This entry collects the minimum optical phonon frequency and formation energy of 10 crystals that contain indium. All values come from SevenNet-l3i5 calculations run in SevenNet 0.13.0.

```
crystal     structure  min. optical phonon at Γ (cm⁻¹)  formation energy (eV/atom)
AlGaIn2O6          R3                            135.0                      −1.956
Y2ScInN4         R-3m                             93.3                      −1.283
InCuO2           R-3m                            120.0                      −1.147
Sc6In2O         Fm-3m                             57.8                      −0.997
AlGa2InSe6         Cm                             35.5                      −0.564
AlIn2As3         P3m1                             41.0                      −0.303
AlIn5P6            Cm                             73.2                      −0.297
InAs         wurtzite                             48.6                      −0.239
InNiAg           P3m1                            −33.0                      −0.008
In4Sb3N         P-4m2                             31.6                       0.103
```

On the whole, the formation energy runs against the minimum optical phonon frequency. Where the minimum optical phonon frequency is higher, the formation energy is usually lower. Not every pair follows it, however. For AlIn5P6 the minimum optical phonon frequency is 73.2 cm⁻¹ and for AlGa2InSe6 it is 35.5 cm⁻¹, so AlIn5P6 has the higher minimum optical phonon frequency, but its formation energy of −0.297 eV/atom is higher than the −0.564 eV/atom found for AlGa2InSe6. Taking only the 3 crystals that contain oxygen, the formation energy averages −1.367 eV/atom, whereas the others average −0.370 eV/atom. No crystal here exceeds In4Sb3N in formation energy, and none falls below AlGaIn2O6, whose value of −1.956 eV/atom compares with 0.103 eV/atom for In4Sb3N. Where the table gives a negative phonon frequency, that frequency is in fact imaginary, so the crystal is not stable in the structure shown.